## Calculated substitution energy and change in volume per atom of fluorine-doped crystals that contain oxygen

We calculated the substitution energy and change in volume per atom of 9 fluorine-doped crystals that contain oxygen with SevenNet-0, using SevenNet. The values are collected below.

| crystal | crystal structure | defect | substitution energy (eV) | change in volume (%) |
|---|---|---|---|---|
| LaCuO3 | R-3c | F-doped, cell of 40 atoms | -1.7 | 0.82 |
| LiInO | P4/mmm | F-doped, cell of 24 atoms | -1.6 | 2.26 |
| Be3CuO4 | Amm2 | F-doped, cell of 32 atoms | -1.4 | 2.64 |
| MgCu2O3 | Pmmn | F-doped, cell of 48 atoms | -1.0 | 0.35 |
| CdO | rock salt | F-doped, cell of 32 atoms | -0.8 | 0.76 |
| Ca6PtO8 | Fm-3m | F-doped, cell of 60 atoms | -0.8 | -0.09 |
| SrTiO3 | I4/mcm | F-doped, cell of 40 atoms | -0.6 | 0.68 |
| SnSiO4 | Cmmm | F-doped, cell of 24 atoms | 0.8 | 2.04 |
| SiGeO4 | C222_1 | F-doped, cell of 24 atoms | 0.9 | 6.99 |

At the two ends of the change in volume per atom range are F-doped SiGeO4, with 6.99 %, and F-doped Ca6PtO8, with -0.09 %. We see no clear link between the substitution energy and the change in volume per atom among these crystals.

Defect energies are given for neutral defects, with atoms exchanged with the pure elements.